The following table collects calculated effective hole mass, minimum direct gap and mean nearest-neighbour distance for 10 crystals that contain chlorine. We obtain them with optB88-vdW in SIESTA. We take the mean atomic mass from the chemical formula. No calculation is needed for it.

| crystal | hole mass (mₑ) | minimum direct gap (eV) | mean nearest-neighbour distance (Å) | mean atomic mass (u) |
|---|---|---|---|---|
| ZrGeCl6 (P-31m) | 0.9 | 2.5 | 2.522 | 47.07 |
| ZrSnCl6 (P-31m) | 0.7 | 2.5 | 2.544 | 52.83 |
| Ca2ZnCl6 (C2/m) | 1.1 | 4.4 | 2.554 | 39.80 |
| CaCl2 (fluorite) | 0.9 | 5.1 | 2.900 | 36.99 |
| Na4Br3Cl (Pm-3m) | 1.1 | 4.5 | 2.950 | 45.89 |
| SrCl2 (fluorite) | 1.1 | 5.6 | 3.027 | 52.84 |
| PbCl2 (fluorite) | 1.5 | 3.7 | 3.048 | 92.70 |
| KCl (rock salt) | 1.6 | 5.3 | 3.124 | 37.27 |
| BaCl2 (fluorite) | 1.2 | 5.7 | 3.171 | 69.41 |
| K2BrCl (C2/m) | 1.6 | 4.6 | 3.177 | 48.39 |

- As a rule, the effective hole mass is larger where the mean nearest-neighbour distance is larger.
- The tendency does not hold for ZrSnCl6 and ZrGeCl6. Although ZrSnCl6 has a larger mean nearest-neighbour distance (2.544 Å against 2.522 Å), its effective hole mass is smaller than that of ZrGeCl6 (0.7 mₑ against 0.9 mₑ).
- Compare SrCl2 and PbCl2: the mean nearest-neighbour distance is 3.027 Å and 3.048 Å, nearly equal, while the effective hole mass is 1.1 mₑ and 1.5 mₑ.